HSE06 calculations in VASP gave the mean nearest-neighbour distance and formation energy listed here for 15 crystals of four elements.

```
crystal      structure  mean nearest-neighbour distance (Å)  formation energy (eV/atom)
Sr2RuBiO6        Fm-3m                                 2.17                       −1.81
SrBiAsS6          P312                                 2.45                       −0.26
BiSb2As5Te6         Pm                                 2.74                        0.00
CaMgPb2P4       P222_1                                 2.62                       −0.20
Na4PC4N3          Fmm2                                 1.70                        0.03
CdAg2SnS4       Pmn2_1                                 2.46                       −0.44
Pb8TeSe3S4          Pm                                 3.01                       −0.55
Zn2InPN4           I-4                                 1.81                       −0.37
NaFeSb2O6           R3                                 1.98                       −1.51
Cd4Te2SeS           Cm                                 2.66                       −0.64
Al3InAg4Se8         C2                                 2.48                       −0.72
SrGe2PbO6         R-3m                                 2.06                       −1.83
Cs2Pb2I3Br3     Pmc2_1                                 3.23                       −1.33
Mg5TeSe3S           Cm                                 2.64                       −1.31
MgHgGe2As4         I-4                                 2.49                       −0.20
```

Sorting by mean nearest-neighbour distance gives no clear order in formation energy. At the extremes of mean nearest-neighbour distance stand Cs2Pb2I3Br3 with 3.23 Å and Na4PC4N3 with 1.70 Å. CaMgPb2P4 and Mg5TeSe3S have nearly the same mean nearest-neighbour distance (2.62 Å, 2.64 Å) but clearly different formation energies (−0.20 eV/atom, −1.31 eV/atom).